## Calculated mean nearest-neighbour distance and surface energy of films that contain platinum

Using VASP 6.6.1, the mean nearest-neighbour distance and surface energy of 20 films that contain platinum were calculated with r2SCAN. The results are tabulated below.

| crystal | crystal structure | film | mean nearest-neighbour distance (Å) | surface energy (J/m²) |
|---|---|---|---|---|
| PtRu(110) | P4/mmm | 9.5 Å | 2.6459 | 2.6 |
| CuPt(100) | C2/m | 14.6 Å | 2.5731 | 2.0 |
| Al6NiPt2Ru3(010) | Cmmm | 19.2 Å | 2.5398 | 1.9 |
| Ni2PtSi4(11-20) | R-3m | 7.3 Å | 2.2970 | 1.7 |
| Pt2Si(10-10) | P-62m | 5.6 Å | 2.3704 | 1.7 |
| PtIrGe2(100) | Pmn2_1 | 5.5 Å | 2.4434 | 1.6 |
| YGaPt(10-10) | P-62m | 18.9 Å | 2.7386 | 1.6 |
| PtIrSi2(100) | Pmn2_1 | 3.5 Å | 2.3678 | 1.5 |
| AlPt(001) | P2_13 | 7.3 Å | 2.5246 | 1.5 |
| CoPtSiGe(100) | Pmn2_1 | 3.5 Å | 2.3105 | 1.4 |
| LiSc2Pt(110) | Heusler | 9.2 Å | 2.7545 | 1.4 |
| Cu2AgPt(110) | Pmm2 | 8.8 Å | 2.5880 | 1.3 |
| PtO(101) | P4_2/mmc | 8.0 Å | 2.0103 | 1.1 |
| HgPt3(111) | Cu3Au type | 9.3 Å | 2.7906 | 1.1 |
| PdPtSiGe(100) | Pmn2_1 | 3.6 Å | 2.4171 | 1.1 |
| YPtBi(110) | half-Heusler | 4.8 Å | 2.7124 | 1.0 |
| PtGe2(001) | Pnnm | 5.8 Å | 2.4261 | 1.0 |
| SrPtGe3(100) | I4mm | 4.5 Å | 2.6571 | 0.8 |
| Cs2PtC2(11-20) | P-3m1 | 5.8 Å | 2.1447 | 0.2 |
| Cs2PtBr6(110) | Fm-3m | 3.8 Å | 2.7424 | 0.1 |

The mean nearest-neighbour distance and the surface energy do not appear to be related in any clear way here.